## Calculated maximum zone-centre phonon frequency without LO shift and volume per atom of crystals of two elements

The maximum zone-centre phonon frequency without LO shift and volume per atom of 12 crystals of two elements were calculated with PBE+rVV10L in VASP and are tabulated below.

| crystal | structure | max. phonon at Γ, no LO shift (cm⁻¹) | volume per atom (Å³) |
|---|---|---|---|
| LaHg | CsCl type | 76.4 | 29.362 |
| Mg2Sn | antifluorite | 210.8 | 26.238 |
| LaZn | CsCl type | 117.9 | 26.083 |
| SiGe | zinc blende | 401.7 | 21.946 |
| TiAl | P4/mmm | 307.0 | 16.110 |
| AuPd3 | Cu3Au type | 201.9 | 15.672 |
| WO3 | ReO3 type | 569.2 | 14.024 |
| Cu3Au | Cu3Au type | 213.2 | 13.309 |
| CoSi2 | fluorite | 336.0 | 12.746 |
| ZrN | rock salt | 486.0 | 12.058 |
| YB2 | P6/mmm | 609.4 | 12.017 |
| TiN | rock salt | 517.4 | 9.522 |

A higher maximum zone-centre phonon frequency without LO shift tends to go with a smaller volume per atom. Although the maximum zone-centre phonon frequency without LO shift of SiGe is higher than that of Cu3Au (401.7 cm⁻¹ against 213.2 cm⁻¹), its volume per atom is larger (21.946 Å³ against 13.309 Å³).